I used the unnamed code with PBE to calculate the lattice parameter b, lattice parameter a and formation energy of 9 crystals of space group Immm that contain selenium. The table collects the results. I did not calculate the mean atomic mass. It follows directly from the formula of each crystal.

| crystal | b (Å) | mean atomic mass (u) | a (Å) | formation energy (eV/atom) |
|---|---|---|---|---|
| HgPb2TeSe2 | 6.1247 | 150.1 | 4.45 | -0.3233 |
| Pb3Se2S | 6.1560 | 135.3 | 4.34 | -0.5604 |
| ZnPb2TeSe2 | 6.1064 | 127.6 | 4.24 | -0.3836 |
| MgPb2TeSe2 | 6.1455 | 120.7 | 4.30 | -0.6595 |
| Sn3Se2S | 5.9982 | 91.0 | 4.23 | -0.4218 |
| Cd3Se2S | 5.6648 | 87.9 | 3.99 | -0.4905 |
| Zr2TiSe6 | 6.6114 | 78.2 | 4.88 | -0.9152 |
| Ge3Se2S | 5.5965 | 68.0 | 3.95 | -0.2071 |
| Li2PdSe2 | 4.9045 | 55.6 | 3.76 | -0.8022 |

No crystal here has a lattice parameter a above that of Zr2TiSe6 (4.88 Å) or below that of Li2PdSe2 (3.76 Å). I find that a larger lattice parameter a usually goes with a larger lattice parameter b here. One deviation concerns HgPb2TeSe2 and Pb3Se2S: with 4.45 Å against 4.34 Å, HgPb2TeSe2 has the larger lattice parameter a, yet its lattice parameter b, 6.1247 Å, is smaller than the 6.1560 Å of Pb3Se2S. One element changes down its group in Ge3Se2S 3.95 Å, Sn3Se2S 4.23 Å, Pb3Se2S 4.34 Å, and each time the lattice parameter a goes up. Not all of the crystals here are known to be makeable, and calculations of this kind do not decide it. Some exist only on paper.